## Films with (11-20) faces that contain sulfur: calculated ionisation energy and minimum direct gap

The ionisation energy and minimum direct gap of 16 films with (11-20) faces that contain sulfur have been calculated with PBE, using GPAW. The results are collected in the following table.

| crystal | crystal structure | film | ionisation energy (eV) | minimum direct gap (eV) |
|---|---|---|---|---|
| BaPbSeS(11-20) | R3m | 9.0 Å | 4.1 | 2.1 |
| SnPb2Se2S(11-20) | P3m1 | 6.5 Å | 4.4 | 0.8 |
| PbSnS2(11-20) | R-3m | 8.4 Å | 4.5 | 1.2 |
| SnPb2TeS2(11-20) | P3m1 | 4.3 Å | 4.6 | 1.5 |
| GeSnTeS(11-20) | R3m | 6.3 Å | 4.8 | 0.9 |
| GaCuS2(11-20) | P3m1 | 5.7 Å | 5.0 | 0.8 |
| CdPbTeS(11-20) | R3m | 8.5 Å | 5.3 | 1.8 |
| LiScS2(11-20) | R-3m | 7.4 Å | 5.5 | 2.0 |
| Be2Cd2TeS3(11-20) | P3m1 | 5.9 Å | 5.6 | 1.9 |
| MgHg2SeS2(11-20) | P3m1 | 4.3 Å | 5.9 | 2.2 |
| ZnBeTeS(11-20) | R3m | 3.9 Å | 6.0 | 3.2 |
| ZnCdSeS(11-20) | R3m | 4.1 Å | 6.0 | 2.2 |
| Mg2Zn8Se5S5(11-20) | – | 8 Å, Se at the surface | 6.0 | 2.4 |
| CdS(11-20) | – | 8 Å, S at the surface | 6.1 | 1.8 |
| CdZnS2(11-20) | P3m1 | 6.0 Å | 6.2 | 2.2 |
| Y2Al2SO5(11-20) | – | 11 Å, S at the surface | 7.4 | 3.3 |

- The ionisation energy ranges from 4.1 eV for BaPbSeS(11-20) to 7.4 eV for Y2Al2SO5(11-20).
- A tendency is seen for the minimum direct gap to rise with the ionisation energy: a higher ionisation energy mostly goes with a larger minimum direct gap.
- One exception is given by GaCuS2(11-20), whose ionisation energy (5.0 eV) is higher than that of BaPbSeS(11-20) (4.1 eV) while its minimum direct gap (0.8 eV) is smaller than that of BaPbSeS(11-20) (2.1 eV).
- The ionisation energy of ZnBeTeS(11-20), 6.0 eV, is close to that of CdS(11-20), 6.1 eV. The minimum direct gap, however, is 3.2 eV for ZnBeTeS(11-20) and 1.8 eV for CdS(11-20).
- The mean ionisation energy is 4.6 eV for the 5 crystals that contain lead and 5.9 eV for all others.